**Calculated minimum direct gaps for crystals that contain selenium**

Here are 11 crystals that contain selenium with their minimum direct gaps, calculated with PBE0 using VASP. These calculations start from structures that had already been relaxed with PBEsol. Keep in mind that the mean atomic mass comes from the formula, not from the calculations.

| crystal | mean atomic mass (u) | minimum direct gap (eV) |
|---|---|---|
| NaSeCN (R3m) | 32 | 5.2 |
| CaSe (rock salt) | 60 | 4.7 |
| ScBiSeO2 (I4mm) | 73 | 3.6 |
| ScAgSe2 (P-3m1) | 78 | 2.7 |
| RuSe2 (Pnnm) | 86 | 2.6 |
| LiZr2BiSe6 (Pmm2) | 87 | 2.4 |
| MgHgSe2 (P3m1) | 96 | 1.8 |
| Cd2PbSeS2 (P3m1) | 96 | 2.8 |
| Cd2TeSe (R3m) | 108 | 1.7 |
| CdPb2SeS2 (P-3m1) | 112 | 1.9 |
| Cd3Te2Se (Imm2) | 112 | 2.1 |

- Where the minimum direct gap is larger, the mean atomic mass tends to be lower.
- Compare Cd2PbSeS2 with RuSe2. The minimum direct gap of Cd2PbSeS2 is larger (2.8 eV against 2.6 eV), and still its mean atomic mass of 96 u is higher than that of RuSe2, which is 86 u.
- Cd3Te2Se and MgHgSe2 are another exception: Cd3Te2Se has the larger minimum direct gap (2.1 eV against 1.8 eV), yet its mean atomic mass is higher than that of MgHgSe2 (112 u against 96 u).
- Looking at minimum direct gap, NaSeCN comes out highest at 5.2 eV and Cd2TeSe lowest at 1.7 eV.
- Taking the 4 crystals that contain cadmium, the mean minimum direct gap is 2.1 eV, against 3.3 eV for the rest.